Calculations with SevenNet-l3i5+D3(BJ) in SevenNet 0.13.0 yield the Young's modulus, formation energy and volume per atom of the 6 crystals of four elements in the table.

\begin{tabular}{lrrrr}
\hline
crystal & structure & Young's modulus (GPa) & formation energy (eV/atom) & volume per atom (Å³) \\
\hline
YScAl2O6 & P-3m1 & 224 & -3.3067 & 11.11 \\
LaY2AlO6 & R3 & 168 & -3.4010 & 12.83 \\
LaLu2YO6 & Pm & 126 & -3.6070 & 13.75 \\
NaCaBO3 & C2/c & 74 & -2.6098 & 12.18 \\
BaMgTeSe & R3m & 48 & -1.4468 & 29.72 \\
Ga4TeSe2S & P3m1 & 29 & -0.5057 & 25.44 \\
\hline
\end{tabular}

The Young's modulus of YScAl2O6, 224 GPa, is the highest in the table, and that of Ga4TeSe2S, 29 GPa, is the lowest. On the whole, the Young's modulus falls as the formation energy rises, though not in every case. An exception is YScAl2O6: its formation energy is higher than that of LaLu2YO6 (-3.3067 eV/atom against -3.6070 eV/atom), yet its Young's modulus is higher (224 GPa against 126 GPa). Among the crystals, 3 contain yttrium. Their mean Young's modulus is 173 GPa, that of the others 50 GPa.